## Data set of point defects in crystals that contain aluminium with change in volume per atom and density of states near the Fermi level

Listed below are the change in volume per atom and density of states near the Fermi level of 12 point defects in crystals that contain aluminium, as calculated with PBEsol in the unnamed plane-wave code.

\begin{tabular}{lrrrr}
\hline
crystal & crystal structure & defect & change in volume (\%) & DOS within 0.4 eV of the Fermi level (states/eV per atom) \\
\hline
Al4CuRu & I422 & Zn-doped, cell of 24 atoms & 0.36 & 0.48 \\
Ti2AlN & P6\_3/mmc & 2.78\% Pb & 1.26 & 0.44 \\
AlP & NiAs type & Sn-doped, cell of 72 atoms & 1.01 & 0.19 \\
Al2Cu & I4/mcm & 25\% Li & -0.87 & 0.29 \\
TiAl & P4/mmm & 12.5\% Zr & 2.48 & 0.86 \\
Mn2Al & I4/mmm & Co-doped, cell of 27 atoms & -0.13 & 0.84 \\
ZnAl4Ni & I422 & Ga-doped, cell of 24 atoms & 0.69 & 0.36 \\
Al2NiO4 & spinel & Au-doped, cell of 28 atoms & 3.32 & 0.40 \\
AlRu & CsCl type & Mg-doped, cell of 32 atoms & 0.68 & 0.80 \\
ScAl2 & cubic Laves & 12.5\% Hf & -0.73 & 0.51 \\
Al6Cu3IrRu4 & Amm2 & 16.7\% Sn & 5.83 & 0.53 \\
Al3Ni & Cmmm & 25\% Pd & 2.04 & 0.39 \\
\hline
\end{tabular}

No clear connection between change in volume per atom and density of states near the Fermi level can be seen in these data. With change in volume per atom values of 0.69 % and 0.68 %, Ga-doped ZnAl4Ni and Mg-doped AlRu are almost alike in this respect. Their density of states near the Fermi level, however, differs clearly, at 0.36 states/eV per atom and 0.80 states/eV per atom. At the top end of the change in volume per atom range stands Al6Cu3IrRu4 with 16.7% Sn with 5.83 %. The bottom end is Al2Cu with 25% Li with -0.87 %.